**Overview of band gaps in crystals that contain cadmium**

This table collects 6 crystals that contain cadmium. Their band gaps were calculated with VASP 6.6.1 at the PBE+rVV10L level. We started from structures that had been relaxed with rVV10. Unlike the other columns, the mean atomic mass is worked out from the formula alone.

```
crystal     structure  band gap (eV)  mean atomic mass (u)
CdSb4Te7        P-3m1           0.00                124.39
Cd2FeBr5Cl       P3m1           0.00                 79.52
CdSiTe2Se         R3m           0.00                 94.93
Cd3Sn5O8           Cm           0.34                 66.17
CdSn3O4          P4mm           0.57                 66.57
CdSnO2           P4mm           0.71                 65.78
```

Crystals with a higher mean atomic mass tend to have a smaller band gap, though not in every case. An example that goes the other way: the mean atomic mass of CdSn3O4 (66.57 u) is higher than that of Cd3Sn5O8 (66.17 u), and still CdSn3O4 has a larger band gap, 0.57 eV compared with 0.34 eV. If you split the table, the 3 crystals that contain oxygen come to a mean band gap of 0.54 eV, compared with 0.00 eV for the rest.